**Computed band gap, effective electron mass and effective hole mass, crystals that contain tellurium**

SIESTA was used with PBEsol+D3(BJ) to calculate the band gap, effective electron mass and effective hole mass of the 8 crystals that contain tellurium tabulated below. Before these calculations, all geometries had been optimised using PBE+D3(BJ). Mean atomic mass depends only on the formula, so it is listed as given rather than computed.

```
crystal        structure  band gap (eV)  mean atomic mass (u)  electron mass (mₑ)  hole mass (mₑ)
BiSbTeSe2            R3m           0.35                123.26               0.119           0.116
BiSbTeSe2           P2/m           0.32                123.26               0.111           0.116
Ga3InTeSe3          P3m1           0.33                 86.06               0.070           0.118
Ga4TeSe3            P3m1           0.40                 80.43               0.080           0.133
In8Te2Se3S3           Pm           0.41                 94.18               0.088           0.152
Ga3In9TeSe6S5       P31m           0.54                 83.51               0.098           0.188
Ga4Te2SeS           P3m1           0.43                 80.64               0.109           0.193
Al4Te2SeS           P3m1           0.79                 59.27               0.427           0.357
```

Al4Te2SeS has the largest band gap of all entries, at 0.79 eV. At the other end is BiSbTeSe2 (P2/m), with 0.32 eV. As a rule, though not without exception, a larger band gap is accompanied by a larger effective hole mass in this set. One counter-example is BiSbTeSe2 (R3m), whose band gap of 0.35 eV is larger than the 0.33 eV of Ga3InTeSe3. Even so, its effective hole mass is smaller, at 0.116 mₑ compared with 0.118 mₑ.